For 8 crystals of space group Cmcm, the mean nearest-neighbour distance, density and formation energy were calculated with r2SCAN+rVV10 in VASP and are given in the table. Values of the mean atomic mass derive from the formula rather than from the calculations.

```
crystal,mean nearest-neighbour distance (Å),mean atomic mass (u),density (g/cm³),formation energy (eV/atom)
GaB2N3,1.504,22,3.769,-0.8420
SnSe,2.708,99,6.225,-0.4672
InB2N3,1.545,30,4.847,-0.5097
Sn3SO6,1.830,48,4.894,-1.4859
AlB2N3,1.501,15,2.684,-1.1445
PbSe,2.814,143,8.323,-0.6574
B3P2N,1.590,18,2.219,-0.3732
SnS,2.575,75,5.235,-0.5412
```

The mean atomic mass mostly increases along with the mean nearest-neighbour distance. This does not hold for B3P2N and GaB2N3. The mean nearest-neighbour distance of B3P2N is larger, 1.590 Å against 1.504 Å, while its mean atomic mass is lower, 18 u against 22 u. The series AlB2N3 1.501 Å, GaB2N3 1.504 Å, InB2N3 1.545 Å follows one element down its group, and the mean nearest-neighbour distance is higher at each step.